### Table of band gaps for crystals of space group R3

This table holds calculated band gaps for 12 crystals of space group R3. The method is BLYP, and the program is VASP. Before these calculations, the structures had been relaxed with PBE. Unlike the other columns, the mean atomic mass is taken from the formula alone.

| crystal | band gap (eV) | mean atomic mass (u) |
|---|---|---|
| Sc3AlO6 | 4.3 | 25.78 |
| Al2GaInO6 | 3.1 | 33.45 |
| GaIn2BiO6 | 2.1 | 60.43 |
| Al2GaInS6 | 1.2 | 43.09 |
| GaIn2BiS6 | 1.1 | 70.07 |
| YCr2BiO6 | 1.1 | 49.79 |
| AlB6Sb7 | 0.9 | 67.44 |
| GaIn2BiSe6 | 0.7 | 98.22 |
| Al2Te3 | 0.6 | 87.35 |
| AlIn6Sb7 | 0.0 | 112.02 |
| Al2GaInSe6 | 0.0 | 71.23 |
| AlGa6Sb7 | 0.0 | 92.69 |

Swapping one element for the next one down its group lowers the band gap each time: GaIn2BiO6 2.1 eV, GaIn2BiS6 1.1 eV, GaIn2BiSe6 0.7 eV. Crystals with a larger band gap mostly have a lower mean atomic mass. Compare GaIn2BiSe6 and Al2GaInSe6. The band gap of GaIn2BiSe6 is larger, 0.7 eV against 0.0 eV, but its mean atomic mass is higher: 98.22 u against 71.23 u. Of the crystals here, 4 contain oxygen. The band gap averages 2.6 eV among them and 0.6 eV among the rest.